The table below lists the density of states near the Fermi level, formation energy and volume per atom of 15 crystals that contain thorium. All values were calculated with PBEsol in VASP.

```
crystal              DOS within 0.2 eV of the Fermi level (states/eV per atom)  formation energy (eV/atom)  volume per atom (Å³)
ThCu2Si2 (I4/mmm)                                                         0.28                     -0.6298                 16.20
ThAu2Si2 (I4/mmm)                                                         0.33                     -0.6302                 18.68
ThAsSe (P4/nmm)                                                           0.37                     -1.4677                 23.43
Th2SbPTe2 (P-4m2)                                                         0.41                     -1.0904                 27.14
Th2Ge (I4/mcm)                                                            0.71                     -0.6141                 26.80
ThPt5 (P6/mmm)                                                            0.75                     -0.7925                 18.06
ThGa (R-3m)                                                               0.79                     -0.2263                 26.48
ThOs2 (cubic Laves)                                                       0.85                     -0.2305                 18.59
ThMg2 (cubic Laves)                                                       0.89                      0.0256                 25.28
ThPb (I4_1/amd)                                                           0.97                     -0.2836                 29.43
ThNi5 (P6/mmm)                                                            1.08                     -0.4108                 13.47
Th2Cu (I4/mcm)                                                            1.10                     -0.0928                 24.48
Th2Zn (I4/mcm)                                                            1.10                     -0.1498                 25.79
ThRu2 (cubic Laves)                                                       1.20                     -0.2762                 18.09
ThPb (CsCl type)                                                          1.67                     -0.2326                 29.22
```

Knowing the volume per atom of a crystal here tells you little about its density of states near the Fermi level, because the two do not track each other in any clear way. A similar volume per atom does not guarantee a similar density of states near the Fermi level. Compare ThPb (I4_1/amd) (29.43 Å³, 0.97 states/eV per atom) with ThPb (CsCl type) (29.22 Å³, 1.67 states/eV per atom). The volume per atom spans a range from 13.47 Å³ for ThNi5 up to 29.43 Å³ for ThPb (I4_1/amd), which mark the smallest and largest values in the set.